Calculated effective hole mass and formation energy of crystals of space group I-4

This table contains 9 crystals of space group I-4 together with their effective hole mass and formation energy. None of the values were taken from elsewhere, since I calculated all of them with r2SCAN+SOC in the unnamed plane-wave code.

```
crystal     hole mass (mₑ)  formation energy (eV/atom)
GaAgSnS4               1.8                     -0.5673
NaGaSnS4               0.9                     -0.8573
LiGaSnS4               0.7                     -0.8795
GaAuSnS4               0.5                     -0.4626
AlCu2BSe4              0.4                     -0.4538
GaCu2BSe4              0.4                     -0.3684
InCu2BSe4              0.3                     -0.3436
Cd2SiGeP4              0.3                     -0.2307
Cd2SiGeAs4             0.1                     -0.1820
```

At the top of the range for formation energy is Cd2SiGeAs4 with -0.1820 eV/atom, and at the bottom is LiGaSnS4 with -0.8795 eV/atom. As far as I can see, the formation energy tends to be lower where the effective hole mass is larger, with some exceptions. An example that breaks the pattern is GaAgSnS4 compared with LiGaSnS4. Its effective hole mass (1.8 mₑ) is larger than that of LiGaSnS4 (0.7 mₑ), and still its formation energy (-0.5673 eV/atom) is higher than the -0.8795 eV/atom of LiGaSnS4.

I should point out that these calculations cannot tell whether every one of these crystals can be made. Some of them exist only on paper.